This table holds calculated values of the densities of states near the Fermi level for 15 crystals that contain gold, obtained with PBE in GPAW 26.7.0. The calculations start from crystal structures relaxed with PBEsol. The formula fixes the mean atomic mass, so this column does not depend on the calculations.

| crystal | DOS within 0.2 eV of the Fermi level (states/eV per atom) | mean atomic mass (u) |
|---|---|---|
| Li2AuAsTe4 (P-42m) | 0.368 | 99.52 |
| Au5Br2Cl3 (Immm) | 0.199 | 125.10 |
| Ti2In3Au3 (Amm2) | 0.643 | 128.89 |
| CuAuPd4Sn2 (Amm2) | 0.405 | 115.45 |
| Al2Co3Au3 (Fmmm) | 0.840 | 102.71 |
| InAg2Au2 (P3m1) | 0.288 | 144.90 |
| In3Ni4Au (P-6m2) | 0.977 | 97.03 |
| MnAu3 (Cmmm) | 0.428 | 161.46 |
| In2Au2SnSb (P-4m2) | 0.391 | 144.01 |
| AuPt (Pm) | 0.792 | 196.03 |
| Ag5AuSn2 (Amm2) | 0.264 | 121.72 |
| InAuTe2 (P3m1) | 0.235 | 141.75 |
| AuBiS2 (P3m1) | 0.256 | 117.52 |
| AuSn2Bi (P-3m1) | 0.464 | 160.84 |
| Cu2Au2SnSb (I4mm) | 0.311 | 126.92 |

In this table, the mean atomic mass does not follow the density of states near the Fermi level in any clear way. In3Ni4Au has the highest density of states near the Fermi level in the table, 0.977 states/eV per atom, and Au5Br2Cl3 has the lowest, 0.199 states/eV per atom. Calculations of this kind do not show whether all of these crystals can be made, and some of them exist only on paper.